Computed values for crystals that contain indium: elastic constant C33, elastic constant C13, maximum zone-centre phonon frequency without LO shift and bulk modulus

Here is what I got for 9 crystals that contain indium. The table lists their elastic constant C33, elastic constant C13, maximum zone-centre phonon frequency without LO shift and bulk modulus, all calculated with MACE-MPA-0 in MACE.

\begin{tabular}{lrrrr}
\hline
crystal & C33 (GPa) & C13 (GPa) & max. phonon at Γ, no LO shift (cm⁻¹) & bulk modulus (GPa) \\
\hline
InSn3 (I-42d) & 71.59 & 24 & 125 & 39.20 \\
In4NiAg (I422) & 81.36 & 42 & 166 & 58.96 \\
GaIn4P5 (R3m) & 124.16 & 42 & 337 & 68.07 \\
In3B2Sb4P (R3m) & 94.93 & 47 & 523 & 46.82 \\
In5BN6 (R3) & 192.73 & 82 & 611 & 119.95 \\
GaInCu2O4 (P-3m1) & 336.90 & 87 & 658 & 129.01 \\
In3BiO6 (R3) & 158.70 & 91 & 543 & 131.97 \\
AlIn4N5 (R-3m) & 358.63 & 101 & 584 & 187.31 \\
Hf2InN (P6\_3/mmc) & 283.80 & 120 & 368 & 153.92 \\
\hline
\end{tabular}

- I get the highest elastic constant C33 for AlIn4N5, 358.63 GPa, and the lowest elastic constant C33 for InSn3, 71.59 GPa.
- I see a tendency for a higher elastic constant C33 to come with a higher bulk modulus, with a few entries that don't follow it.
- One case that doesn't fit is In3B2Sb4P compared with In4NiAg. The elastic constant C33 of In3B2Sb4P is 94.93 GPa and that of In4NiAg is 81.36 GPa, but the bulk modulus of In3B2Sb4P (46.82 GPa) is lower than the 58.96 GPa of In4NiAg.
- The 3 crystals that contain nitrogen have a mean elastic constant C33 of 278.39 GPa, the others one of 144.61 GPa.